Calculated values of the densities of states near the Fermi level follow for 13 crystals that contain titanium. The method is PBE, and the program is CP2K 2026.2. The crystal structures had been relaxed with r2SCAN beforehand. The mean atomic mass requires no calculation beyond the formula.

| crystal | structure | DOS within 0.2 eV of the Fermi level (states/eV per atom) | mean atomic mass (u) |
|---|---|---|---|
| HfTiPC | P3m1 | 0.58 | 67.34 |
| TiWSi4 | Amm2 | 0.57 | 57.34 |
| TiMoSi4 | Amm2 | 0.55 | 42.69 |
| Ti3IrSi4 | Pm | 0.55 | 56.02 |
| ZrTi3Si4 | Pmmm | 0.54 | 43.40 |
| Ti4Si3Ge | P2/m | 0.53 | 43.54 |
| TiVSi4 | Amm2 | 0.51 | 35.19 |
| Ti2VCN2 | I4mm | 0.46 | 31.12 |
| TiTa2NbN4 | I-4m2 | 0.45 | 69.84 |
| ZrTiS4 | R-3m | 0.43 | 44.56 |
| HfTi3VN5 | Cm | 0.40 | 44.31 |
| ZrHfTiS6 | P3m1 | 0.35 | 56.66 |
| HfTiSi2Ge2 | C2 | 0.35 | 71.30 |

- Compare TiWSi4 and ZrHfTiS6: mean atomic mass 57.34 u and 56.66 u, density of states near the Fermi level 0.57 states/eV per atom and 0.35 states/eV per atom. The first pair is close, the second is not.
- In this table, the mean atomic mass and the density of states near the Fermi level show no clear relation.
- Mean density of states near the Fermi level: 0.42 states/eV per atom for the 4 crystals that contain hafnium, 0.51 states/eV per atom for the rest.